### Band gap and mean nearest-neighbour distance of crystals with the zinc-blende structure

This entry gives band gap and mean nearest-neighbour distance for 8 crystals with the zinc-blende structure. The values come from mBEEF calculations in VASP 6.6.1. Unlike the other columns, the mean atomic mass is derived from the formula.

| crystal | band gap (eV) | mean nearest-neighbour distance (Å) | mean atomic mass (u) |
|---|---|---|---|
| TaSn | 0.00 | 2.70 | 149.8 |
| TaGe | 0.00 | 2.49 | 126.8 |
| CdTe | 1.13 | 2.84 | 120.0 |
| CdSe | 1.22 | 2.67 | 95.7 |
| GeSn | 0.00 | 2.66 | 95.7 |
| PdGe | 0.00 | 2.41 | 89.5 |
| CdS | 1.83 | 2.56 | 72.2 |
| ZnS | 2.92 | 2.35 | 48.7 |

Mean atomic mass and band gap tend to move in opposite directions. Where the mean atomic mass is higher, the band gap is mostly smaller. An example that breaks the trend is CdTe, whose mean atomic mass of 120.0 u is higher than the 89.5 u of PdGe, but whose band gap of 1.13 eV is larger than the 0.00 eV of PdGe. Down one group: CdS 1.83 eV, CdSe 1.22 eV, CdTe 1.13 eV. The band gap falls at each step.